### Crystals of space group P2_1/c: minimum direct gap, effective electron mass, formation energy and mean nearest-neighbour distance

This covers 12 crystals of space group P2_1/c. For each one the table gives minimum direct gap, effective electron mass, formation energy and mean nearest-neighbour distance, calculated with r2SCAN+D3(BJ) in the unnamed plane-wave code.

| crystal | minimum direct gap (eV) | electron mass (mₑ) | formation energy (eV/atom) | mean nearest-neighbour distance (Å) |
|---|---|---|---|---|
| MgH6C2 | 4.155 | 0.47 | -0.1585 | 1.22 |
| C5F4 | 3.259 | 6.96 | -0.8513 | 1.34 |
| ZnH10C10N2Cl4 | 2.454 | 4.30 | -0.3545 | 1.31 |
| CaH6C2 | 3.665 | 0.76 | -0.2708 | 1.24 |
| H4C5 | 3.335 | 3.47 | -0.0626 | 1.12 |
| H2C4NO | 3.320 | 2.90 | -0.1640 | 1.22 |
| CdH6C2 | 4.204 | 0.99 | -0.0455 | 1.21 |
| As2TeH4C | 1.501 | 1.03 | 0.5104 | 1.60 |
| ZnH10C10N2F4 | 2.996 | 2.58 | -0.5603 | 1.23 |
| C5Br4 | 2.080 | 1.66 | 0.1095 | 1.61 |
| H3CF | 7.797 | 1.07 | -0.6313 | 1.15 |
| ZnH10C10Br4N2 | 2.009 | 4.33 | -0.3084 | 1.34 |

For minimum direct gap, H3CF is at the top with 7.797 eV. As2TeH4C is at the bottom with 1.501 eV. Mean nearest-neighbour distance and minimum direct gap tend to go opposite ways. Where the mean nearest-neighbour distance is larger, the minimum direct gap is usually smaller. MgH6C2 and H4C5 go against this. MgH6C2 has the larger mean nearest-neighbour distance of the two (1.22 Å against 1.12 Å), but its minimum direct gap is larger: 4.155 eV against 3.335 eV. Of these crystals, 3 contain fluorine. Their mean minimum direct gap is 4.684 eV, against 2.969 eV for the rest.